For 7 crystals that contain arsenic, the density, mean nearest-neighbour distance and Fermi velocity were calculated with PBEsol using VASP. The results are collected in the following table.

| crystal | density (g/cm³) | mean nearest-neighbour distance (Å) | mean Fermi velocity (×10⁵ m/s) |
|---|---|---|---|
| MnCrAsP (P3m1) | 6.5 | 2.366 | 2.94 |
| MnNiAsBr (P3m1) | 6.6 | 2.467 | 2.75 |
| LiRh2As (Heusler) | 9.5 | 2.534 | 2.91 |
| Al2AsP (R-3m) | 3.9 | 2.548 | 7.21 |
| CuRhSbAs (P3m1) | 8.6 | 2.557 | 5.61 |
| CdSnAs2 (R3m) | 5.6 | 2.605 | 4.04 |
| MgIn2As (Cm) | 5.7 | 2.750 | 7.44 |

No crystal in the table exceeds the mean nearest-neighbour distance of MgIn2As, which is 2.750 Å, and none falls below that of MnCrAsP, which is 2.366 Å. Crystals with a higher Fermi velocity tend to have a larger mean nearest-neighbour distance as well, although the relation is not strict. Not every pair follows the trend, however. Al2AsP has a higher Fermi velocity than CdSnAs2, with 7.21 ×10⁵ m/s compared with 4.04 ×10⁵ m/s, but its mean nearest-neighbour distance of 2.548 Å is smaller than the 2.605 Å of CdSnAs2.